The table lists the band gap, ionisation energy and electron affinity of 6 films that contain indium, calculated with revPBE+D3(BJ) in SIESTA. Structural relaxation was done separately, with PBE, prior to these calculations.

```json
[
  {"crystal": "InHO2(100)", "crystal structure": "Pmn2_1", "film": "11.7 Å", "band gap (eV)": 1.5, "ionisation energy (eV)": 6.06, "electron affinity (eV)": 4.6},
  {"crystal": "InN(10-10)", "crystal structure": "wurtzite", "film": "9.3 Å", "band gap (eV)": 0.5, "ionisation energy (eV)": 4.93, "electron affinity (eV)": 4.4},
  {"crystal": "InCuSeS(010)", "crystal structure": "Cc", "film": "12.1 Å", "band gap (eV)": 0.7, "ionisation energy (eV)": 4.85, "electron affinity (eV)": 4.2},
  {"crystal": "In2SbP(11-20)", "crystal structure": "P3m1", "film": "8.9 Å", "band gap (eV)": 1.1, "ionisation energy (eV)": 4.74, "electron affinity (eV)": 3.6},
  {"crystal": "Al2In3Sb3As2(11-20)", "crystal structure": "R3m", "film": "6.7 Å", "band gap (eV)": 0.4, "ionisation energy (eV)": 4.71, "electron affinity (eV)": 4.3},
  {"crystal": "Ga2In3Sb4As(11-20)", "crystal structure": "R3m", "film": "6.8 Å", "band gap (eV)": 0.4, "ionisation energy (eV)": 4.49, "electron affinity (eV)": 4.1}
]
```

Most crystals with a higher ionisation energy also show a larger band gap. The tendency does not hold for InN(10-10) and In2SbP(11-20). Although InN(10-10) has the higher ionisation energy, 4.93 eV against 4.74 eV, its band gap of 0.5 eV is smaller than the 1.1 eV of In2SbP(11-20). With an ionisation energy of 4.74 eV for In2SbP(11-20) and 4.71 eV for Al2In3Sb3As2(11-20), the two are almost equal in ionisation energy. Their band gap, at 1.1 eV and 0.4 eV, is not.